**Calculated lattice parameter a, birefringence, refractive index and formation energy for crystals of space group R-3m that contain sulfur**

Calculated with PBEsol in VASP 6.6.1, the lattice parameter a, birefringence, refractive index and formation energy of 6 crystals of space group R-3m that contain sulfur are listed here.

\begin{tabular}{lrrrr}
\hline
crystal & a (Å) & birefringence, extraordinary less ordinary index & long-wavelength refractive index & formation energy (eV/atom) \\
\hline
K4SeS & 5.291 & -0.0011 & 1.8 & -1.077 \\
Li4SeS & 4.104 & -0.0041 & 2.1 & -1.304 \\
CsLaS2 & 4.284 & -0.1900 & 2.2 & -1.908 \\
NaYbS2 & 3.864 & -0.3163 & 2.3 & -1.894 \\
LuAgS2 & 3.891 & -0.1722 & 2.9 & -1.268 \\
RbYS2 & 4.018 & -0.2475 & 2.2 & -1.911 \\
\hline
\end{tabular}

- At the ends of the birefringence range stand NaYbS2, with -0.3163, and K4SeS, with -0.0011.
- Crystals with a higher birefringence mostly have a higher formation energy as well.
- The tendency fails for Li4SeS and LuAgS2: birefringence -0.0041 against -0.1722, formation energy −1.304 eV/atom against −1.268 eV/atom. The crystal with the higher birefringence, Li4SeS, has the lower formation energy.